### Table of minimum direct gaps for crystals that contain indium

Calculations with evGW0@r2SCAN in VASP give the minimum direct gaps of the 12 crystals that contain indium shown in the table. These calculations start from structures relaxed with HSE06. Note on the columns: the mean atomic mass is obtained from the formula, not from the calculations.

| crystal | structure | minimum direct gap (eV) | mean atomic mass (u) |
|---|---|---|---|
| CuInS2 | I-42d | 0.5 | 61 |
| InAgSe2 | I-42d | 0.7 | 95 |
| AgInTe2 | I-42d | 0.9 | 119 |
| Ga4InSb4P | I-4 | 1.0 | 91 |
| InAlSb2 | P3m1 | 1.3 | 96 |
| InB4Sb4P | I-4 | 1.6 | 68 |
| Sc2In2P3F3 | C2 | 1.7 | 47 |
| Al4InSb4P | I-4 | 2.1 | 74 |
| InAlN2 | P3m1 | 2.3 | 42 |
| Sc2InN3 | C2/c | 2.6 | 41 |
| InCuSi2O6 | R3 | 2.7 | 33 |
| La2ScInO6 | P2_1/c | 5.7 | 53 |

Reading down the minimum direct gap column, the largest value is that of La2ScInO6, 5.7 eV, and the smallest value is that of CuInS2, 0.5 eV. In general, the larger the minimum direct gap, the lower the mean atomic mass, although the trend is not strict. An exception: InAlSb2 has a larger minimum direct gap than CuInS2 (1.3 eV and 0.5 eV), but the mean atomic mass of InAlSb2, 96 u, is higher than that of CuInS2, 61 u. The mean minimum direct gap is 3.3 eV over the 3 crystals that contain scandium and 1.5 eV over the rest.